For 13 films that contain tantalum, we calculated the surface energy and mean nearest-neighbour distance with PET-OMAD-S, using UPET 0.3.1. The results are collected in the table below.

```
crystal         crystal structure    film  surface energy (J/m²)  mean nearest-neighbour distance (Å)
ScTaC2(11-20)                R-3m   6.3 Å                   3.22                               2.0850
TaWMo(010)                   Amm2   9.0 Å                   3.12                               2.6875
ZrTa2N3(10-10)              P-62m  13.7 Å                   2.95                               2.0842
TaMo(010)                    Cmmm   9.2 Å                   2.74                               2.6979
TaNbP2(11-20)               P-6m2   9.9 Å                   2.50                               2.4863
TaC(110)              zinc blende  13.6 Å                   2.50                               2.0471
TaSi2(11-20)               P6_222   8.7 Å                   2.35                               2.5331
ZrTaN(100)                 P4/nmm   7.7 Å                   2.26                               2.1282
TiTaSi4(100)                 Amm2   3.6 Å                   2.16                               2.4806
ZrTaC2(110)                P4/mmm   9.2 Å                   1.69                               2.2115
Ta2NbC3(010)                 Immm   6.7 Å                   1.61                               2.1590
TaAs2(100)                   C2/m   4.1 Å                   1.17                               2.5987
TaVO5(010)                 P2_1/m   9.4 Å                   0.71                               1.7855
```

Of all entries, ScTaC2(11-20) has the highest surface energy (3.22 J/m²), while TaVO5(010) has the lowest (0.71 J/m²). No clear tendency links the mean nearest-neighbour distance to the surface energy in this table.